The table lists the gap between filled and empty levels and maximum atomic spin moment of 11 nitrogen vacancies in crystals that contain nitrogen. All values were calculated with mBJ in VASP. The geometries used here come from an earlier relaxation with r2SCAN.

```json
[
  {"crystal": "Al2PN", "crystal structure": "R3m", "defect": "N vacancy, cell of 27 atoms", "gap between filled and empty levels (eV)": 0.00, "max. spin moment of an atom (μB)": 0.1},
  {"crystal": "Y3AlN4", "crystal structure": "P-43m", "defect": "N vacancy, cell of 31 atoms", "gap between filled and empty levels (eV)": 0.73, "max. spin moment of an atom (μB)": 0.1},
  {"crystal": "Zr3Si3N8", "crystal structure": "R3", "defect": "N vacancy (next to 3 Si), cell of 27 atoms", "gap between filled and empty levels (eV)": 0.00, "max. spin moment of an atom (μB)": 0.1},
  {"crystal": "Al5InN6", "crystal structure": "Cm", "defect": "N vacancy (site 3 of 6), cell of 35 atoms", "gap between filled and empty levels (eV)": 0.82, "max. spin moment of an atom (μB)": 0.1},
  {"crystal": "Si3N4", "crystal structure": "P6_3/m", "defect": "N vacancy (site 1 of 2), cell of 27 atoms", "gap between filled and empty levels (eV)": 0.00, "max. spin moment of an atom (μB)": 0.1},
  {"crystal": "BeSiN2", "crystal structure": "Pna2_1", "defect": "N vacancy (site 2 of 2), cell of 31 atoms", "gap between filled and empty levels (eV)": 1.33, "max. spin moment of an atom (μB)": 0.2},
  {"crystal": "SiGe5N8", "crystal structure": "Pm", "defect": "N vacancy (site 1 of 8), cell of 27 atoms", "gap between filled and empty levels (eV)": 1.01, "max. spin moment of an atom (μB)": 0.2},
  {"crystal": "Si2N2O", "crystal structure": "Cmc2_1", "defect": "N vacancy, cell of 29 atoms", "gap between filled and empty levels (eV)": 2.42, "max. spin moment of an atom (μB)": 0.2},
  {"crystal": "Si5SnN8", "crystal structure": "R-3m", "defect": "N vacancy (next to 4 Si), cell of 27 atoms", "gap between filled and empty levels (eV)": 0.75, "max. spin moment of an atom (μB)": 0.3},
  {"crystal": "Hf3Si3N8", "crystal structure": "C2", "defect": "N vacancy (site 3 of 4), cell of 27 atoms", "gap between filled and empty levels (eV)": 0.93, "max. spin moment of an atom (μB)": 0.3},
  {"crystal": "BN", "crystal structure": "wurtzite", "defect": "N vacancy, cell of 47 atoms", "gap between filled and empty levels (eV)": 1.46, "max. spin moment of an atom (μB)": 0.4}
]
```

There is a tendency for gap between filled and empty levels and maximum atomic spin moment to move in the same direction. Crystals with a larger gap between filled and empty levels mostly show a larger maximum atomic spin moment. The trend does not hold for the N vacancy in BeSiN2 and the N vacancy in Si5SnN8. The N vacancy in BeSiN2 has a larger gap between filled and empty levels than the N vacancy in Si5SnN8 (1.33 eV and 0.75 eV). Its maximum atomic spin moment of 0.2 μB is still smaller than the 0.3 μB of the N vacancy in Si5SnN8. The N vacancy in Si2N2O and the N vacancy in Hf3Si3N8 form another exception. The gap between filled and empty levels of the N vacancy in Si2N2O (2.42 eV) is larger than that of the N vacancy in Hf3Si3N8 (0.93 eV). The maximum atomic spin moment of the N vacancy in Si2N2O (0.2 μB) is, however, smaller than that of the N vacancy in Hf3Si3N8 (0.3 μB).